# Screening of crystals of space group Pmmn by density, density of states near the Fermi level and volume per atom

Using GPAW with PBEsol, we computed the density, density of states near the Fermi level and volume per atom for a set of 7 crystals of space group Pmmn, listed in the table that follows.

```json
[
  {"crystal": "CoCu", "density (g/cm³)": 9.30, "DOS within 0.2 eV of the Fermi level (states/eV per atom)": 0.85, "volume per atom (Å³)": 10.9},
  {"crystal": "Ni3Mo", "density (g/cm³)": 9.87, "DOS within 0.2 eV of the Fermi level (states/eV per atom)": 0.79, "volume per atom (Å³)": 11.4},
  {"crystal": "Ni3Sb", "density (g/cm³)": 9.98, "DOS within 0.2 eV of the Fermi level (states/eV per atom)": 0.72, "volume per atom (Å³)": 12.4},
  {"crystal": "CoSi", "density (g/cm³)": 6.59, "DOS within 0.2 eV of the Fermi level (states/eV per atom)": 0.69, "volume per atom (Å³)": 11.0},
  {"crystal": "InCd", "density (g/cm³)": 8.22, "DOS within 0.2 eV of the Fermi level (states/eV per atom)": 0.43, "volume per atom (Å³)": 23.0},
  {"crystal": "NaCd", "density (g/cm³)": 4.69, "DOS within 0.2 eV of the Fermi level (states/eV per atom)": 0.39, "volume per atom (Å³)": 24.0},
  {"crystal": "PdSi", "density (g/cm³)": 7.96, "DOS within 0.2 eV of the Fermi level (states/eV per atom)": 0.25, "volume per atom (Å³)": 14.0}
]
```

The density and the density of states near the Fermi level follow each other fairly well. A higher density usually means a higher density of states near the Fermi level. Not every crystal fits, though. Ni3Sb has a density of 9.98 g/cm³ against 9.30 g/cm³ for CoCu, but its density of states near the Fermi level, at 0.72 states/eV per atom, is lower than the 0.85 states/eV per atom of CoCu. The highest density belongs to Ni3Sb and the lowest density to NaCd, with 9.98 g/cm³ and 4.69 g/cm³ respectively.